# Distance to the site's neighbours and change in volume per atom in point defects in crystals that contain indium

The distance to the site's neighbours and change in volume per atom of 10 point defects in crystals that contain indium follow. They were calculated with the unnamed plane-wave code, using PBEsol.

```
crystal   crystal structure                                                                defect  mean distance to neighbours (Å)  change in volume (%)
In5Sb2P3               Imm2                                            Te-doped, cell of 30 atoms                             2.90                 3.304
Y2ScInN4                 Cm                                                              12.5% Ba                             2.59                 3.248
InSb            zinc blende                                            Pt-doped, cell of 32 atoms                             2.56                −1.847
InAs               wurtzite                                                              5.56% Si                             2.42                −0.959
InCuSe2               I-42d                                                                 10% W                             2.39                 1.966
Zr3InN2            P6_3/mmc                                             B-doped, cell of 36 atoms                             2.32                 1.322
In2Si2O7               C2/m                                            Br-doped, cell of 44 atoms                             2.28                 4.321
InPS4                    C2  Ge-doped, +0.75% biaxial strain in the (100) plane, cell of 30 atoms                             2.22                −0.045
In2O3                   R3m                                            Pb-doped, cell of 35 atoms                             2.14                 1.425
InGaZnO4                R3m                                            Li-doped, cell of 49 atoms                             2.04                −0.376
```

- There is no clear link between the distance to the site's neighbours and the change in volume per atom in these data.
- The distance to the site's neighbours is largest for Te-doped In5Sb2P3, 2.90 Å, and smallest for Li-doped InGaZnO4, 2.04 Å.
- Compare InAs with 5.56% Si and InCuSe2 with 10% W. Distance to the site's neighbours: 2.42 Å and 2.39 Å. Change in volume per atom: −0.959 % and 1.966 %. Similar distance to the site's neighbours, different change in volume per atom.